Formation energy and elastic constant C13 calculated for crystals that contain copper

This table reports the formation energy and elastic constant C13 of 11 crystals that contain copper, calculated with PBE using VASP. Unlike the other columns, the mean atomic mass comes from the formula alone, not from the calculations.

| crystal | formation energy (eV/atom) | C13 (GPa) | mean atomic mass (u) |
|---|---|---|---|
| Li2CuS2 (P-4m2) | −0.814 | 28 | 28.31 |
| Al2CuAgS4 (I-4) | −0.778 | 61 | 44.20 |
| AlCuSeS (R3m) | −0.656 | 14 | 50.39 |
| SrCuN (P6_3/mmc) | −0.058 | 44 | 55.06 |
| TiCu (NiAs type) | 0.341 | 84 | 55.71 |
| Cu3AgSO (R3m) | −0.247 | 60 | 57.76 |
| CaCu5 (P6/mmm) | −0.127 | 65 | 59.63 |
| Sc3CuTe2S3 (P-62m) | −1.029 | 26 | 61.09 |
| Ca2GaCuSe4 (I-42m) | −1.042 | 37 | 66.16 |
| Lu3CuTe2S3 (P-62m) | −1.069 | 24 | 104.43 |
| CuRe (P4/mmm) | 0.373 | 175 | 124.88 |

The lowest elastic constant C13 is found for AlCuSeS (14 GPa), the highest elastic constant C13 for CuRe (175 GPa). In most cases, a higher elastic constant C13 goes together with a higher formation energy. Compared with AlCuSeS, Ca2GaCuSe4 has a higher elastic constant C13 (37 GPa vs. 14 GPa) and still a lower formation energy (−1.042 eV/atom vs. −0.656 eV/atom), contrary to the trend. The 6 crystals that contain sulfur have a mean elastic constant C13 of 36 GPa, compared with 81 GPa for the rest. From calculations of this kind alone, it is not clear that all of these crystals can be made, and some exist only on paper.